# A table of formation energy, maximum zone-centre phonon frequency without LO shift and volume per atom for crystals of space group Pmm2

For this exercise we take 18 crystals of space group Pmm2 and tabulate their formation energy, maximum zone-centre phonon frequency without LO shift and volume per atom, values that were calculated with MACE-MPA-0 using MACE.

| crystal | formation energy (eV/atom) | max. phonon at Γ, no LO shift (cm⁻¹) | volume per atom (Å³) |
|---|---|---|---|
| ZrTiGe2O6 | −2.33 | 814.67 | 13.8 |
| Ba2SrTi3O9 | −3.25 | 750.53 | 13.0 |
| Ca2ZrSnO6 | −2.78 | 734.90 | 14.3 |
| AuSn2SbO6 | −1.16 | 715.94 | 14.0 |
| YSc3Al2N6 | −1.53 | 686.89 | 11.1 |
| Ba3Sn4PbO12 | −2.13 | 681.80 | 14.5 |
| NbVN2 | −0.94 | 540.16 | 10.0 |
| NbVCN | −0.58 | 530.08 | 10.2 |
| TiSnPbC | 0.83 | 485.01 | 21.5 |
| K2TaNbS6 | −0.99 | 444.01 | 25.3 |
| GaSbAsN | 0.19 | 385.67 | 20.1 |
| Zr2TiTaSi4 | −0.48 | 348.50 | 16.7 |
| CsInSO | −1.08 | 334.35 | 28.2 |
| In3Cu3Sn2 | 0.16 | 180.95 | 21.5 |
| NbPt2Mo | −0.48 | 171.94 | 15.8 |
| InSbAsP | 0.04 | 157.95 | 23.3 |
| NbAg5Sn2 | 0.10 | 156.81 | 19.3 |
| In3Ag3SnSb | 0.06 | 134.60 | 24.3 |

- As a rule, though not without exceptions, a higher maximum zone-centre phonon frequency without LO shift goes together with a lower formation energy in this table.
- A case that runs against it is TiSnPbC, whose maximum zone-centre phonon frequency without LO shift of 485.01 cm⁻¹ exceeds the 171.94 cm⁻¹ of NbPt2Mo, while its formation energy of 0.83 eV/atom is higher than the value for NbPt2Mo, −0.48 eV/atom.
- Among the crystals, 6 contain oxygen. Their mean formation energy is −2.12 eV/atom, against −0.30 eV/atom for the others.
- The formation energy ranges from −3.25 eV/atom for Ba2SrTi3O9 up to 0.83 eV/atom for TiSnPbC.